This table gives the band gap, minimum optical phonon frequency, mean nearest-neighbour distance and density of 7 crystals that contain sulfur. The values are results of calculations with optB88-vdW in VASP 6.6.1.

```
crystal  structure  band gap (eV)  min. optical phonon at Γ (cm⁻¹)  mean nearest-neighbour distance (Å)  density (g/cm³)
Pb3SeS2      P-3m1           0.45                               46                               3.0129              7.6
NaLuS2        R-3m           2.27                              122                               2.7421              5.0
MoS2           R3m           0.91                              276                               2.4210              4.9
Cu2S         Pn-3m           1.72                              −32                               2.1462              4.3
SnS2          Ibam           1.75                               55                               2.4517              3.5
SiS2     CdI2 type           1.39                              225                               2.3273              2.8
SiS2          Ibam           2.57                               86                               2.1511              2.1
```

Of all entries, MoS2 has the highest minimum optical phonon frequency (276 cm⁻¹). At the other end stands Cu2S, with −32 cm⁻¹. For these crystals, the density and the minimum optical phonon frequency appear to be unrelated.

Negative values in this phonon table should be read as imaginary frequencies. Where such a frequency appears, the structure is not stable in the form given.